This table covers 10 crystals of space group P4mm that contain nitrogen. Their band gap and mean nearest-neighbour distance were calculated in VASP at the PBEsol level. Unlike the other columns, the mean atomic mass follows directly from the formula.

<table>
<tr><th>crystal</th><th>band gap (eV)</th><th>mean atomic mass (u)</th><th>mean nearest-neighbour distance (Å)</th></tr>
<tr><td>ZrNb5CN5</td><td>0.00</td><td>53.15</td><td>2.17</td></tr>
<tr><td>Ba2TaGaN4</td><td>0.66</td><td>72.67</td><td>2.14</td></tr>
<tr><td>Sc2GaInN4</td><td>0.23</td><td>41.31</td><td>2.16</td></tr>
<tr><td>Ca2TaGaN4</td><td>0.74</td><td>48.36</td><td>2.02</td></tr>
<tr><td>In3Au3As2N2</td><td>0.00</td><td>111.32</td><td>2.34</td></tr>
<tr><td>BaPd2SbN</td><td>0.00</td><td>97.19</td><td>2.52</td></tr>
<tr><td>HfNb5CN5</td><td>0.00</td><td>60.42</td><td>2.17</td></tr>
<tr><td>ZrHfN2</td><td>0.00</td><td>74.43</td><td>2.25</td></tr>
<tr><td>Sr2NbGaN4</td><td>0.30</td><td>49.24</td><td>2.08</td></tr>
<tr><td>Sr2TaGaN4</td><td>0.80</td><td>60.24</td><td>2.08</td></tr>
</table>

Along the series Ca2TaGaN4 0.74 eV, Sr2TaGaN4 0.80 eV, Ba2TaGaN4 0.66 eV, the band gap goes up at some steps and down at others. Broadly, a larger band gap goes with a smaller mean nearest-neighbour distance in this set.

Ba2TaGaN4 runs against this trend: its band gap is larger than that of Sr2NbGaN4 (0.66 eV against 0.30 eV), yet its mean nearest-neighbour distance, at 2.14 Å, is larger than the 2.08 Å of Sr2NbGaN4. Taken as a group, the 3 crystals that contain tantalum have a mean band gap of 0.73 eV, while the others have one of 0.08 eV.

As with all such calculations, it remains open whether all of these crystals can be made. Several exist only on paper.